Density of states near the Fermi level and maximum atomic spin moment in a set of crystals that contain oxygen

Each row is one of 9 crystals that contain oxygen. The density of states near the Fermi level and maximum atomic spin moment come from calculations with r2SCAN. The program was VASP 6.6.1. Before these calculations, each crystal structure had been relaxed with PBEsol.

```
crystal             DOS within 0.2 eV of the Fermi level (states/eV per atom)  max. spin moment of an atom (μB)
TiRuPb2O6 (I4/m)                                                        0.230                              1.44
Sr2NbRuO6 (I4/m)                                                        0.297                              0.82
ScFe2BiO6 (C2/m)                                                        0.323                              2.68
LaTi2FeO6 (I-42m)                                                       0.398                              3.49
AlRuBi2O6 (R-3)                                                         0.402                              0.77
MgCuO2 (Pmn2_1)                                                         0.428                              0.63
LaEuNi2O6 (P4/mmm)                                                      0.518                              6.10
Ti2Se2O (P-6m2)                                                         0.584                              0.94
TiBO3 (R-3c)                                                            0.587                              0.92
```

Knowing the density of states near the Fermi level of a crystal here does not help to guess its maximum atomic spin moment. For the 3 crystals that contain ruthenium, the density of states near the Fermi level averages 0.310 states/eV per atom. For all the others it averages 0.473 states/eV per atom. LaTi2FeO6 and AlRuBi2O6 have almost the same density of states near the Fermi level: 0.398 states/eV per atom and 0.402 states/eV per atom. Their maximum atomic spin moment differs clearly, 3.49 μB against 0.77 μB.